Results for elemental crystals: elastic constant C12, density of states near the Fermi level and elastic constant C11

For 13 elemental crystals, the elastic constant C12, density of states near the Fermi level and elastic constant C11 were calculated with r2SCAN+rVV10 using VASP, and the results are collected in the table below.

```json
[
  {"crystal": "Pb (diamond)", "C12 (GPa)": 28.20, "DOS within 0.2 eV of the Fermi level (states/eV per atom)": 0.2, "C11 (GPa)": 40},
  {"crystal": "Co (fcc)", "C12 (GPa)": 186.44, "DOS within 0.2 eV of the Fermi level (states/eV per atom)": 0.6, "C11 (GPa)": 298},
  {"crystal": "Al (hcp)", "C12 (GPa)": 66.52, "DOS within 0.2 eV of the Fermi level (states/eV per atom)": 0.4, "C11 (GPa)": 144},
  {"crystal": "Mg (I4/mmm)", "C12 (GPa)": 43.68, "DOS within 0.2 eV of the Fermi level (states/eV per atom)": 0.4, "C11 (GPa)": 35},
  {"crystal": "Cu (fcc)", "C12 (GPa)": 154.33, "DOS within 0.2 eV of the Fermi level (states/eV per atom)": 0.3, "C11 (GPa)": 212},
  {"crystal": "Ag (fcc)", "C12 (GPa)": 100.90, "DOS within 0.2 eV of the Fermi level (states/eV per atom)": 0.3, "C11 (GPa)": 137},
  {"crystal": "Os (hcp)", "C12 (GPa)": 256.10, "DOS within 0.2 eV of the Fermi level (states/eV per atom)": 0.6, "C11 (GPa)": 799},
  {"crystal": "Pt (fcc)", "C12 (GPa)": 252.66, "DOS within 0.2 eV of the Fermi level (states/eV per atom)": 1.7, "C11 (GPa)": 345},
  {"crystal": "In (bcc)", "C12 (GPa)": 45.30, "DOS within 0.2 eV of the Fermi level (states/eV per atom)": 0.4, "C11 (GPa)": 40},
  {"crystal": "Sn (diamond)", "C12 (GPa)": 33.86, "DOS within 0.2 eV of the Fermi level (states/eV per atom)": 0.0, "C11 (GPa)": 69},
  {"crystal": "Au (fcc)", "C12 (GPa)": 156.51, "DOS within 0.2 eV of the Fermi level (states/eV per atom)": 0.3, "C11 (GPa)": 182},
  {"crystal": "Ti (fcc)", "C12 (GPa)": 104.22, "DOS within 0.2 eV of the Fermi level (states/eV per atom)": 1.6, "C11 (GPa)": 139},
  {"crystal": "Au (I4/mmm)", "C12 (GPa)": 153.65, "DOS within 0.2 eV of the Fermi level (states/eV per atom)": 0.3, "C11 (GPa)": 149}
]
```

As a rule, though not in every case, the elastic constant C12 is higher where the elastic constant C11 is higher. Pb and Mg go against this tendency. Pb has the higher elastic constant C11 (40 GPa against 35 GPa), yet its elastic constant C12 is lower (28.20 GPa against 43.68 GPa). At 799 GPa, the elastic constant C11 of Os is the highest in the set. At the other end, Mg has an elastic constant C11 of 35 GPa.